The table below lists the distance to the site's neighbours and change in volume per atom of 7 point defects in crystals that contain silicon, all calculated with PET-MAD-S 1.6 in UPET.

| crystal | crystal structure | defect | mean distance to neighbours (Å) | change in volume (%) |
|---|---|---|---|---|
| Si3Ge5Sn2 | Cm | Sb-doped, cell of 30 atoms | 2.6544 | 2.480 |
| SiGe | Imm2 | 10% S | 2.8059 | 1.829 |
| SiGeSn2 | P-4m2 | 12.5% Sb | 2.8418 | 1.558 |
| HfNi2Si2 | I4/mmm | 10% Ga, −1.6% biaxial strain in the (001) plane | 2.3173 | 0.680 |
| SiSn | Imm2 | 16.7% Ge, −1.2% biaxial strain in the (001) plane | 2.6264 | 0.649 |
| PtSi | Pnma | 25% Al | 2.6320 | 0.563 |
| MgSi2B2 | Pnnm | 25% N | 1.6803 | −8.045 |

The largest change in volume per atom here belongs to Sb-doped Si3Ge5Sn2, at 2.480 %. The smallest change in volume per atom belongs to MgSi2B2 with 25% N, at −8.045 %. Broadly, the crystals with a larger change in volume per atom are the ones with a larger distance to the site's neighbours, though there are exceptions. Sb-doped Si3Ge5Sn2 doesn't fit that tendency. Its change in volume per atom is larger than that of SiGeSn2 with 12.5% Sb (2.480 % against 1.558 %), yet its distance to the site's neighbours is smaller (2.6544 Å against 2.8418 Å). A further case is HfNi2Si2 with 10% Ga versus PtSi with 25% Al: with 0.680 % against 0.563 %, HfNi2Si2 with 10% Ga has a larger change in volume per atom, but with 2.3173 Å against 2.6320 Å, its distance to the site's neighbours is smaller.